Crystals of space group Cm: density and band gap

Below are the density and band gap of 14 crystals of space group Cm. They were calculated with PBE+D3(BJ). The program was GPAW 26.7.0.

| crystal | density (g/cm³) | band gap (eV) |
|---|---|---|
| Li3AlGaInO6 | 4.8 | 3.33 |
| Al2Ga3As2P3 | 3.9 | 1.50 |
| AlGa3As2P2 | 4.3 | 1.24 |
| GaIn3S4 | 4.5 | 0.83 |
| Mo3Se5S | 6.9 | 0.72 |
| In2Se2S | 5.6 | 0.59 |
| ZrHfSe2S2 | 5.9 | 0.45 |
| Hf2SnSe4S2 | 6.6 | 0.33 |
| Zr2SeS3 | 4.5 | 0.19 |
| ReWS4 | 8.0 | 0.00 |
| ReMoTe2S2 | 8.4 | 0.00 |
| Ga2Sb2Te3Se3 | 6.2 | 0.00 |
| TaMoS4 | 6.3 | 0.00 |
| Hf2VSe2S4 | 6.2 | 0.00 |

No crystal in the table has a density above that of ReMoTe2S2, which is 8.4 g/cm³. None has a density below that of Al2Ga3As2P3, which is 3.9 g/cm³. The table shows a tendency. The density mostly falls as the band gap grows. Mo3Se5S and Zr2SeS3 go against this tendency. The band gap of Mo3Se5S is larger, at 0.72 eV against 0.19 eV. Yet its density is higher, at 6.9 g/cm³ against 4.5 g/cm³. Consider the 3 crystals that contain aluminium. Their density has a mean of 4.3 g/cm³. The other crystals have a mean density of 6.3 g/cm³.